The table below lists the surface energy and band gap of 9 films that contain thallium, all of which were calculated with PBEsol in VASP 6.6.1.

```
crystal          crystal structure    film  surface energy (J/m²)  band gap (eV)
TlMo3Se3(0001)              P6_3/m   6.7 Å                    1.0           0.00
BaTl2(10-10)              P6_3/mmc   9.1 Å                    0.8           0.00
InTlBi2(100)                  Pmma   9.7 Å                    0.4           0.00
Tl2SnPbTe4(100)               C2/m   7.4 Å                    0.3           0.00
TlAgSe2(11-20)                 R3m   6.5 Å                    0.3           0.21
Tl2NiSnTe4(100)              I-42m  12.5 Å                    0.3           0.00
KTlCl2(10-10)                P-3m1   3.7 Å                    0.2           3.37
TlBr(110)                rock salt  18.6 Å                    0.2           2.15
RbTlO(100)                  P4/nmm  10.2 Å                    0.1           0.70
```

The band gap and the surface energy appear to be inversely linked, since a larger band gap generally comes with a lower surface energy in this set. One exception can be seen when comparing KTlCl2(10-10) with RbTlO(100). Although KTlCl2(10-10) has the larger band gap (3.37 eV against 0.70 eV), its surface energy of 0.2 J/m² is higher than that of RbTlO(100), which is 0.1 J/m². Of all the crystals in the table, TlMo3Se3(0001) has the highest surface energy at 1.0 J/m², while RbTlO(100) has the lowest surface energy at 0.1 J/m².